Volume per atom and maximum zone-centre phonon frequency without LO shift of crystals of space group P6_422

For 7 crystals of space group P6_422, the table gives volume per atom and maximum zone-centre phonon frequency without LO shift as calculated with PBE in GPAW.

```
crystal  volume per atom (Å³)  max. phonon at Γ, no LO shift (cm⁻¹)
ZnTe                    26.48                                   185
ZnSe                    21.26                                   219
MoSi2                   13.57                                   406
WSi2                    13.65                                   410
ZnS                     18.24                                   316
CrSi2                   11.94                                   466
ZnO                     11.04                                   539
```

The volume per atom is largest for ZnTe and smallest for ZnO, at 26.48 Å³ and 11.04 Å³. A larger volume per atom tends to go with a lower maximum zone-centre phonon frequency without LO shift.

WSi2 and MoSi2 run against this: WSi2 has the larger volume per atom (13.65 Å³ against 13.57 Å³), yet its maximum zone-centre phonon frequency without LO shift is higher (410 cm⁻¹ against 406 cm⁻¹). The mean volume per atom is 13.05 Å³ among the 3 crystals that contain silicon and 19.25 Å³ among the rest. The series CrSi2 11.94 Å³, MoSi2 13.57 Å³, WSi2 13.65 Å³ replaces one element by the next in its group, and each step raises the volume per atom.